The lattice parameter a and shear modulus of crystals of space group P-31m

The table lists the lattice parameter a and shear modulus of 7 crystals of space group P-31m. The values were calculated with LDA in CP2K 2026.2. The mean atomic mass depends only on the formula. The calculations do not affect it.

```
crystal   mean atomic mass (u)  a (Å)  shear modulus (GPa)
AsI3                    113.91  7.001                 6.50
BiI3                    147.42  7.439                 6.44
InGeTe3                 114.05  7.069                15.92
SbI3                    125.62  7.319                 6.75
GaGeTe3                 105.03  6.877                14.91
ScI3                    106.41  7.012                 9.57
GeSn2Se6                 87.10  6.454                20.55
```

The shear modulus ranges from 6.44 GPa for BiI3 to 20.55 GPa for GeSn2Se6. The shear modulus and the mean atomic mass tend to move in opposite directions. A higher shear modulus usually goes with a lower mean atomic mass. The tendency does not hold for InGeTe3 and ScI3. The shear modulus of InGeTe3 is higher: 15.92 GPa against 9.57 GPa. But its mean atomic mass is higher: 114.05 u against 106.41 u.